The following table lists 7 crystals that contain antimony together with their effective hole mass, effective electron mass, mean nearest-neighbour distance and minimum direct gap, values that were obtained from PBEsol calculations carried out in VASP.

<table>
<tr><th>crystal</th><th>hole mass (mₑ)</th><th>electron mass (mₑ)</th><th>mean nearest-neighbour distance (Å)</th><th>minimum direct gap (eV)</th></tr>
<tr><td>ZnSiSbP (I2_12_12_1)</td><td>0.155</td><td>0.1</td><td>2.3887</td><td>0.4</td></tr>
<tr><td>Al4GaSb5 (R3m)</td><td>0.129</td><td>0.1</td><td>2.6637</td><td>0.6</td></tr>
<tr><td>Al4Ga2Sb5As (Cm)</td><td>0.135</td><td>0.1</td><td>2.5934</td><td>0.5</td></tr>
<tr><td>Ba2BiSbO6 (R-3)</td><td>0.853</td><td>0.4</td><td>2.1879</td><td>2.7</td></tr>
<tr><td>B3SbAsP (Cm)</td><td>0.252</td><td>0.3</td><td>2.0235</td><td>1.0</td></tr>
<tr><td>BiSbO3 (R-3)</td><td>1.251</td><td>0.7</td><td>2.1285</td><td>2.3</td></tr>
<tr><td>Li2PbSb2O7 (I4/mmm)</td><td>1.341</td><td>0.4</td><td>2.0446</td><td>1.1</td></tr>
</table>

In most cases, a crystal whose effective hole mass is larger than that of another has the smaller mean nearest-neighbour distance of the two, though some pairs depart from this pattern. BiSbO3 runs against this tendency: its effective hole mass of 1.251 mₑ is larger than that of B3SbAsP (0.252 mₑ), yet its mean nearest-neighbour distance, 2.1285 Å, is larger than the 2.0235 Å found for B3SbAsP.